### Calculated bulk modulus, shear modulus, density and lattice parameter a of crystals of space group P422

Listed below are 9 crystals of space group P422 with their bulk modulus, shear modulus, density and lattice parameter a. All values were calculated with PET-OMat-S in UPET 0.3.1.

```
crystal     bulk modulus (GPa)  shear modulus (GPa)  density (g/cm³)  a (Å)
NiPtRh2Pb8               69.74                   20             12.6  6.911
Hf8Al3Ge                114.17                   61             10.9  6.741
TaNbTe8                  27.42                   12              7.2  6.717
NbSbTe8                  18.29                    9              6.1  6.620
In8CoCuPd2               68.39                   17              8.5  6.589
Nb8Ni2SiSb              172.09                   72              8.2  6.274
TaNbSe8                  50.69                   33              6.6  6.019
ZrWS8                    62.78                   52              4.6  5.530
TaNbS8                   63.10                   52              4.7  5.513
```

The lattice parameter a and the density broadly rise together: the crystals with a larger lattice parameter a mostly have a higher density. Against this tendency, TaNbTe8 has a larger lattice parameter a than In8CoCuPd2 (6.717 Å against 6.589 Å) and still a lower density (7.2 g/cm³ against 8.5 g/cm³). Another case of this kind is given by NbSbTe8 and Nb8Ni2SiSb. The lattice parameter a of NbSbTe8 is larger, at 6.620 Å against 6.274 Å, but the density of NbSbTe8 is lower, with 6.1 g/cm³ compared with 8.2 g/cm³ for Nb8Ni2SiSb. When one element is exchanged for heavier members of the same group, as in TaNbS8 4.7 g/cm³, TaNbSe8 6.6 g/cm³, TaNbTe8 7.2 g/cm³, the density rises at each step.